Computed values of density, formation energy and mean nearest-neighbour distance for crystals that contain platinum

The following table holds calculated density, formation energy and mean nearest-neighbour distance for 9 crystals that contain platinum. The calculations used r2SCAN and were run in VASP.

```
crystal      structure  density (g/cm³)  formation energy (eV/atom)  mean nearest-neighbour distance (Å)
LiGaPtCl6        P-31c              4.4                      −0.999                               2.4181
Cs2PtI6          Fm-3m              5.2                      −1.135                               3.0103
Al3Pt             R-3m              7.4                      −0.433                               2.6390
TaNbAl10Pt4       Cmmm              9.0                      −0.666                               2.6056
Cu8Pt           I4/mmm             10.9                      −0.074                               2.5152
Co2Pt2SiGe3         Pm             11.0                      −0.398                               2.3496
CoNi4Pd2Pt        P4mm             11.7                      −0.025                               2.4903
Cu3Pt2           P-3m1             12.8                       0.086                               2.4747
FePt            P4/mmm             15.0                      −0.313                               2.6850
```

A higher density is, for the most part, accompanied by a higher formation energy. FePt and CoNi4Pd2Pt depart from this pattern. The density is higher for FePt (15.0 g/cm³) than for CoNi4Pd2Pt (11.7 g/cm³), yet the formation energy of FePt, at −0.313 eV/atom, is lower than the −0.025 eV/atom found for CoNi4Pd2Pt.